The table lists the change in volume per atom and distance to the site's neighbours of 12 point defects in crystals that contain gallium. The values were calculated with MACE-MPA-0 in MACE.

```
crystal     crystal structure                      defect  change in volume (%)  mean distance to neighbours (Å)
AlGaIn2Sb4               Pmm2  Sn-doped, cell of 32 atoms                 0.195                             2.75
YGa5Co                 P4/mmm  Fe-doped, cell of 28 atoms                 0.120                             2.47
GaP                  wurtzite  Ni-doped, cell of 36 atoms                -1.218                             2.23
Ga4SbAsP2                 R3m  Te-doped, cell of 32 atoms                 1.863                             2.69
HfGa2Ag                P4/mmm                    12.5% Pt                -0.745                             2.88
GaIn3P4                  Amm2                    6.25% Se                 0.766                             2.73
Ta3BeGa                  Cmmm  Al-doped, cell of 30 atoms                 0.065                             2.69
AlGa2N3                  P3m1  Sn-doped, cell of 48 atoms                 1.536                             2.06
SrGa2As2                 P2/m                    6.25% Zn                 0.230                             2.52
GaInN2                   P3m1   C-doped, cell of 36 atoms                 0.562                             2.08
YSc4GaN6                 P2/m                    12.5% Zr                 0.735                             2.25
GaAs              zinc blende  Pb-doped, cell of 32 atoms                 2.334                             2.72
```

The change in volume per atom does not follow the distance to the site's neighbours in any clear way here. The table holds 3 crystals that contain nitrogen. The mean distance to the site's neighbours is 2.13 Å for these and 2.63 Å for the rest.